Surface energy, ionisation energy and band gap for a set of films that contain cadmium

The table below lists the surface energy, ionisation energy and band gap of 6 films that contain cadmium. I calculate all values with PBEsol in VASP 6.6.1.

```
crystal               crystal structure    film  surface energy (J/m²)  ionisation energy (eV)  band gap (eV)
CdO(10-10)                     wurtzite   9.4 Å                   0.81                     5.7            0.4
MgCd2C3N6(010)                     C2/m  10.3 Å                   0.52                     5.0            2.3
MgCdSe2(110)                      I-42d   6.4 Å                   0.45                     5.9            2.1
CdS(10-10)                     wurtzite  10.7 Å                   0.39                     5.9            1.4
Cd3Hg3TeSe2S3(10-10)               P31m  12.8 Å                   0.23                     5.5            0.7
HgCdTe2(100)                     Pmn2_1   6.9 Å                   0.20                     5.3            1.4
```

I see no clear relation between the band gap and the ionisation energy in this table.